### Calculated degree of spin polarisation near the Fermi level, density of states near the Fermi level and maximum atomic spin moment for crystals of space group I4/mmm

For 15 crystals of space group I4/mmm, we calculated the degree of spin polarisation near the Fermi level, density of states near the Fermi level and maximum atomic spin moment with PBEsol, using VASP. The results are collected in the table that follows. These calculations start from structures that had already been relaxed, using PBE rather than the method applied here. One column is different in kind: the mean atomic mass is simply worked out from the formula of each crystal.

```
crystal   degree of spin polarisation (%)  DOS within 0.2 eV of the Fermi level (states/eV per atom)  mean atomic mass (u)  max. spin moment of an atom (μB)
Fe3C2                                  47                                                       0.96                    38                               2.1
BaCo2As2                               28                                                       0.78                    81                               0.5
Fe3Pt2                                 38                                                       0.85                   112                               2.8
TiAl2Co                                65                                                       0.82                    40                               0.7
TiAl2Ni                                 2                                                       1.07                    40                               0.2
MnNi4Ag3                               56                                                       0.99                    77                               3.6
MnFe3Ni4                               33                                                       0.94                    57                               3.0
Sr2VO4                                 83                                                       0.34                    41                               0.7
TiAl2Rh                                78                                                       0.89                    51                               0.9
CsMn2P2                                68                                                       0.67                    61                               1.9
KMn2As2                                57                                                       0.66                    60                               2.0
TiAl2Ir                                78                                                       0.83                    74                               0.9
BaMnSb2                                21                                                       0.81                   109                               3.8
Ni3Pt2                                 61                                                       1.66                   113                               0.7
NaFe2As2                               28                                                       0.78                    57                               1.4
```

Knowing the degree of spin polarisation near the Fermi level of a crystal here tells us little about its density of states near the Fermi level.